### Crystals of space group Fm-3m compared by electron–phonon coupling constant, lattice parameter a, density and product of resistivity and mean free path

For 12 crystals of space group Fm-3m the table gives electron–phonon coupling constant, lattice parameter a, density and product of resistivity and mean free path, each value calculated at the r2SCAN level with the unnamed code.

| crystal | electron–phonon coupling λ | a (Å) | density (g/cm³) | resistivity × mean free path (×10⁻¹⁶ Ω m²) |
|---|---|---|---|---|
| V3W | 0.9 | 6.0554 | 10.07 | 4.28 |
| Nb3Mo | 0.8 | 6.5133 | 9.01 | 4.93 |
| Nb3W | 0.8 | 6.5228 | 11.07 | 4.91 |
| Ta3W | 0.6 | 6.5265 | 17.36 | 5.07 |
| TiMo3 | 0.4 | 6.2904 | 8.96 | 6.43 |
| SrMg3 | 0.4 | 7.6837 | 2.35 | 17.02 |
| NbMo3 | 0.4 | 6.3677 | 9.80 | 6.96 |
| TaMo3 | 0.3 | 6.3641 | 12.08 | 7.44 |
| Nb3Ru | 0.3 | 6.4323 | 9.48 | 9.69 |
| LaMg3 | 0.3 | 7.5004 | 3.33 | 17.45 |
| CaMg3 | 0.3 | 7.4634 | 1.81 | 15.16 |
| YMg3 | 0.2 | 7.3136 | 2.75 | 15.45 |

Of all the crystals here, the product of resistivity and mean free path is largest for LaMg3 (17.45 ×10⁻¹⁶ Ω m²) and smallest for V3W (4.28 ×10⁻¹⁶ Ω m²). Looking across the table, a larger product of resistivity and mean free path tends to come with a smaller electron–phonon coupling constant. The tendency does not hold for every pair. SrMg3 has the larger product of resistivity and mean free path (17.02 ×10⁻¹⁶ Ω m² against 7.44 ×10⁻¹⁶ Ω m² for TaMo3), yet its electron–phonon coupling constant of 0.4 is larger than that of TaMo3, at 0.3. Averaged over the 4 crystals that contain magnesium, the product of resistivity and mean free path is 16.27 ×10⁻¹⁶ Ω m². For the remaining ones it is 6.21 ×10⁻¹⁶ Ω m². The series V3W 4.28 ×10⁻¹⁶ Ω m², Nb3W 4.91 ×10⁻¹⁶ Ω m², Ta3W 5.07 ×10⁻¹⁶ Ω m² swaps a single element for the next one down its group, and the product of resistivity and mean free path goes up each time.